To get a feel for how such data can be read, we start from a table of 6 crystals of three elements. Their volume per atom and density were calculated with PBE in VASP. The mean atomic mass in the table is not a result of the calculations. It follows directly from the chemical formula.

| crystal | structure | volume per atom (Å³) | density (g/cm³) | mean atomic mass (u) |
|---|---|---|---|---|
| ScHfN2 | P4/mmm | 11.52 | 9.06 | 62.9 |
| In6Sb5As | Cm | 35.33 | 5.38 | 114.4 |
| AlIn5Ni2 | P2/m | 20.62 | 7.23 | 89.8 |
| KAgBr3 | R3c | 31.09 | 4.13 | 77.3 |
| ZnHg2Se3 | C2 | 27.25 | 7.14 | 117.2 |
| LaTaSe4 | Cmc2_1 | 26.78 | 6.57 | 106.0 |

- There is a clear inverse trend between the density and the volume per atom. On the whole, the crystals with a higher density show a smaller volume per atom.
- We should not expect the rule to hold for every pair. For In6Sb5As and KAgBr3, the density values are 5.38 g/cm³ and 4.13 g/cm³, so In6Sb5As has the higher one, but the volume per atom values are 35.33 Å³ and 31.09 Å³, and the volume per atom of In6Sb5As is larger.
- The atoms of In6Sb5As take up more room than those of KAgBr3, yet In6Sb5As is denser. The explanation lies in the mass: on average an atom of In6Sb5As weighs 114.4 u, while for KAgBr3 the figure is 77.3 u, and since density is mean atomic mass over volume per atom, the heavier atoms win.
- Of all the crystals listed, In6Sb5As has the largest volume per atom (35.33 Å³) and ScHfN2 the smallest (11.52 Å³).